## Point defects in crystals that contain molybdenum: calculated maximum gap near the Fermi level and substitution energy

Calculations with rVV10 in VASP 6.6.1 supply the maximum gap near the Fermi level and substitution energy of the 8 point defects in crystals that contain molybdenum gathered in the following table.

| crystal | crystal structure | defect | max. gap near the Fermi level (eV) | substitution energy (eV) |
|---|---|---|---|---|
| WMoO6 | Pm | F-doped, +3% biaxial strain in the (001) plane, cell of 32 atoms | 1.25 | -0.9 |
| WMo3S8 | P-6m2 | O-doped, cell of 36 atoms | 0.75 | -1.3 |
| WMoTe4 | P-6m2 | Se-doped, cell of 24 atoms | 0.71 | -0.6 |
| WMo3Te8 | Pmm2 | I-doped, cell of 24 atoms | 0.52 | 0.5 |
| WMo3Te6Se2 | Imm2 | As-doped, cell of 24 atoms | 0.42 | 1.1 |
| WMoS4 | P-6m2 | As-doped, cell of 24 atoms | 0.39 | 2.1 |
| WMo3Te4Se4 | P3m1 | Sb-doped, cell of 36 atoms | 0.34 | 1.0 |
| WMoTe3S | P3m1 | V-doped, cell of 24 atoms | 0.25 | 0.1 |

Across the table, the maximum gap near the Fermi level is largest for F-doped WMoO6 (1.25 eV) and smallest for V-doped WMoTe3S (0.25 eV). In general, a higher substitution energy goes with a smaller maximum gap near the Fermi level, though not in every case. One exception is As-doped WMo3Te6Se2: its substitution energy is higher than that of V-doped WMoTe3S (1.1 eV against 0.1 eV), yet its maximum gap near the Fermi level, 0.42 eV, is larger than that of V-doped WMoTe3S, 0.25 eV. On average, the maximum gap near the Fermi level is 0.45 eV for the 5 crystals that contain tellurium, against 0.80 eV for the rest. The defects are neutral, and their energies are for atoms exchanged with the pure elements.